The following table covers 16 films that contain chromium. It shows their calculated work function, maximum atomic spin moment, mean nearest-neighbour distance and surface energy, obtained with PBE in GPAW.

| crystal | crystal structure | film | work function (eV) | max. spin moment of an atom (μB) | mean nearest-neighbour distance (Å) | surface energy (J/m²) |
|---|---|---|---|---|---|---|
| CrFeBP(100) | Pmn2_1 | 3.4 Å | 4.8 | 1.9 | 2.0560 | 1.50 |
| Ti2CrN3(10-10) | P-3m1 | 7.8 Å | 3.7 | 2.1 | 1.9445 | 2.48 |
| TiCrO4(010) | Cmmm | 13.0 Å | 6.0 | 2.1 | 1.8810 | 0.38 |
| CrSi(11-20) | P6_3/mmc | 8.3 Å | 4.8 | 2.3 | 2.3373 | 0.70 |
| LiCrSeS(11-20) | R3m | 3.6 Å | 4.8 | 2.7 | 2.3492 | 0.49 |
| CrCuS2(11-20) | R3m | 3.5 Å | 4.8 | 2.7 | 2.2507 | 0.40 |
| CrS2(110) | I-42d | 9.0 Å | 5.5 | 2.8 | 2.1358 | 0.27 |
| CrAs(010) | Pnma | 5.4 Å | 4.6 | 2.9 | 2.4500 | 1.34 |
| CrAgSe2(11-20) | R3m | 5.6 Å | 5.0 | 2.9 | 2.4864 | 0.47 |
| NaCrSe2(11-20) | R-3m | 5.7 Å | 4.1 | 3.0 | 2.5889 | 0.65 |
| CrSb2(101) | I4/mcm | 4.3 Å | 4.0 | 3.4 | 2.9190 | 0.40 |
| CrFeTe2(010) | Imm2 | 17.1 Å | 4.6 | 3.4 | 2.6340 | 0.63 |
| CrAu4(110) | I4/m | 13.8 Å | 4.9 | 3.4 | 2.8382 | 0.99 |
| CrGeTe2(001) | Pnnm | 6.1 Å | 4.5 | 3.5 | 2.8180 | 0.46 |
| CrTe(11-20) | NiAs type | 6.2 Å | 4.3 | 3.5 | 2.7477 | 0.52 |
| MnCrTe2(110) | P4/mmm | 5.7 Å | 4.2 | 4.1 | 2.7557 | 0.23 |

Compare the columns for maximum atomic spin moment and mean nearest-neighbour distance. Where the maximum atomic spin moment is larger, the mean nearest-neighbour distance is mostly larger too. MnCrTe2(110) and CrSb2(101) go against this tendency. MnCrTe2(110) has the larger maximum atomic spin moment of the two (4.1 μB and 3.4 μB), but its mean nearest-neighbour distance of 2.7557 Å is smaller than that of CrSb2(101), which is 2.9190 Å.

Of the crystals in the table, 4 contain tellurium. These have a mean maximum atomic spin moment of 3.6 μB. The other crystals have a mean of 2.7 μB. The largest maximum atomic spin moment in this set belongs to MnCrTe2(110), and the smallest maximum atomic spin moment belongs to CrFeBP(100). Their values are 4.1 μB and 1.9 μB.